## Computed density of states near the Fermi level, formation energy, volume per atom and density for crystals that contain tin

For 10 crystals that contain tin, the density of states near the Fermi level, formation energy, volume per atom and density were calculated with rev-vdW-DF2 in VASP 6.6.1. The values are collected in the following table.

| crystal | DOS within 0.2 eV of the Fermi level (states/eV per atom) | formation energy (eV/atom) | volume per atom (Å³) | density (g/cm³) |
|---|---|---|---|---|
| TaSi4SnC4 (R3m) | 0.346 | 0.0147 | 12.790 | 5.97 |
| In4SnC2 (R3m) | 0.298 | 0.7240 | 21.770 | 6.56 |
| HfSnTe2Se2 (Pm) | 0.284 | −0.6135 | 29.144 | 6.75 |
| Hg3SnS4 (P4/mmm) | 0.262 | −0.2309 | 21.806 | 8.08 |
| TiSn2Se3S3 (Cm) | 0.240 | −0.6611 | 23.647 | 4.82 |
| Cd4SnTe4Se (R3m) | 0.228 | −0.3272 | 27.826 | 6.91 |
| GeSn2Pb3 (P3m1) | 0.215 | 0.2251 | 37.211 | 6.93 |
| Ge2SnC3 (P3m1) | 0.192 | 0.8156 | 13.820 | 6.01 |
| Si4Ge2SnC3 (Imm2) | 0.173 | 0.2294 | 16.182 | 4.23 |
| SnB4C2 (R3m) | 0.166 | 0.7732 | 9.417 | 4.68 |

Crystals with a higher density tend to have a larger volume per atom as well. The trend does not hold for Hg3SnS4 and HfSnTe2Se2. Although the density of Hg3SnS4 is higher, at 8.08 g/cm³ compared with 6.75 g/cm³, its volume per atom is smaller: 21.806 Å³ against 29.144 Å³.

Density in g/cm³ is obtained as 1.6605 times the mean atomic mass in u divided by the volume per atom in Å³. Of all entries, GeSn2Pb3 shows the largest volume per atom and SnB4C2 the smallest, with values of 37.211 Å³ and 9.417 Å³.

Not all of these crystals are necessarily accessible in practice. The calculations do not address this, and some exist only on paper.